This table gathers bulk modulus, density of states near the Fermi level and shear modulus for 6 crystals that contain platinum. All of them came from r2SCAN calculations run in the unnamed plane-wave code.

```
crystal                bulk modulus (GPa)  DOS within 0.2 eV of the Fermi level (states/eV per atom)  shear modulus (GPa)
PtSi (zinc blende)                  135.4                                                      0.387                 2.93
In2Pt (antifluorite)                107.6                                                      0.364                31.32
AuPt (P4/mmm)                       207.7                                                      0.681                32.90
TiAgPtRu (F-43m)                    205.4                                                      0.864                37.60
DyPtBi (half-Heusler)                76.1                                                      2.522                43.57
Ti3Co4Pt (R-3m)                     216.2                                                      0.685                70.85
```

Among these crystals, DyPtBi had the highest density of states near the Fermi level, at 2.522 states/eV per atom, and In2Pt the lowest, at 0.364 states/eV per atom. Broadly, the crystals with the higher densities of states near the Fermi level were also those with the higher shear moduli. The tendency did not hold for PtSi and In2Pt. Although PtSi had the higher density of states near the Fermi level, 0.387 states/eV per atom against 0.364 states/eV per atom, its shear modulus was lower (2.93 GPa against 31.32 GPa). Although the density of states near the Fermi level of AuPt (0.681 states/eV per atom) was close to that of Ti3Co4Pt (0.685 states/eV per atom), their shear moduli differed markedly, at 32.90 GPa and 70.85 GPa.